## Ionisation energy, electron affinity and minimum direct gap for a set of films with (010) faces

The table lists the ionisation energy, electron affinity and minimum direct gap of 11 films with (010) faces, calculated with HSE06 in the unnamed plane-wave code. Before the calculations, the structures were relaxed using PBE.

| crystal | crystal structure | film | ionisation energy (eV) | electron affinity (eV) | minimum direct gap (eV) |
|---|---|---|---|---|---|
| TiO2(010) | Pbca | 9.3 Å | 9.1 | 4.8 | 4.2 |
| Sc2TaNbO8(010) | Cmmm | 10.4 Å | 8.1 | 4.7 | 3.4 |
| MgWO4(010) | P2/c | 17.3 Å | 8.1 | 3.2 | 4.9 |
| TiZnO3(010) | Pna2_1 | 5.1 Å | 7.5 | 3.0 | 4.6 |
| MgZn2O3(010) | – | 15 Å, Zn at the surface | 7.1 | 3.9 | 3.2 |
| Ag4GeCS6(010) | Cm | 17.7 Å | 6.1 | 4.5 | 1.7 |
| Mg3Zn2O5(010) | Immm | 8.6 Å | 6.1 | 2.2 | 3.9 |
| Mg2ZnO3(010) | Immm | 4.3 Å | 6.0 | 2.2 | 3.8 |
| SiGe(010) | Amm2 | 5.9 Å, H-capped | 5.1 | 3.0 | 2.1 |
| YScInN3(010) | Imm2 | 7.1 Å | 4.4 | 2.1 | 2.5 |
| Lu2YN3(010) | Immm | 7.2 Å | 3.7 | 2.4 | 1.2 |

The ionisation energy and the electron affinity tend to increase together: crystals with a higher ionisation energy mostly have a larger electron affinity. One exception is TiZnO3(010). Its ionisation energy is higher than that of Ag4GeCS6(010) (7.5 eV against 6.1 eV), but its electron affinity, 3.0 eV, is smaller than that of Ag4GeCS6(010), 4.5 eV. Mg3Zn2O5(010) and SiGe(010) form another exception. Although Mg3Zn2O5(010) has a higher ionisation energy than SiGe(010) (6.1 eV and 5.1 eV), the electron affinity of Mg3Zn2O5(010) (2.2 eV) is smaller than that of SiGe(010) (3.0 eV). With 4.8 eV, TiO2(010) has the largest electron affinity in the table, while YScInN3(010) has the smallest, 2.1 eV.